**Computed volume per atom, density and formation energy of crystals that contain hafnium**

The volume per atom, density and formation energy given here for 9 crystals that contain hafnium came from r2SCAN calculations run in VASP.

```
crystal,volume per atom (Å³),density (g/cm³),formation energy (eV/atom)
HfGa2 (P6/mmm),17.135,10.270,-0.38
HfNbRu2Mo4 (P4/mmm),15.869,11.214,0.08
Hf2Ag (I4/mmm),20.344,12.648,-0.11
HfSi5Ge6 (Cm),21.074,4.955,0.13
ZrHfO4 (Pban),11.122,8.304,-3.83
Zr5Hf3N8 (P3m1),11.856,9.661,-1.96
Ca2HfO4 (Pbam),13.111,5.838,-3.60
ScHfGa4 (Pmma),17.205,8.080,-0.50
Hf4TiSi5 (Immm),18.567,8.069,-0.56
```

A larger volume per atom tended to go with a higher formation energy in this table. An example that did not follow was Hf4TiSi5 against HfNbRu2Mo4. The volume per atom was 18.567 Å³ for Hf4TiSi5 and 15.869 Å³ for HfNbRu2Mo4, yet the formation energy of Hf4TiSi5 (−0.56 eV/atom) was lower than that of HfNbRu2Mo4 (0.08 eV/atom). Of all entries, HfSi5Ge6 had the largest volume per atom, at 21.074 Å³, and ZrHfO4 the smallest, at 11.122 Å³.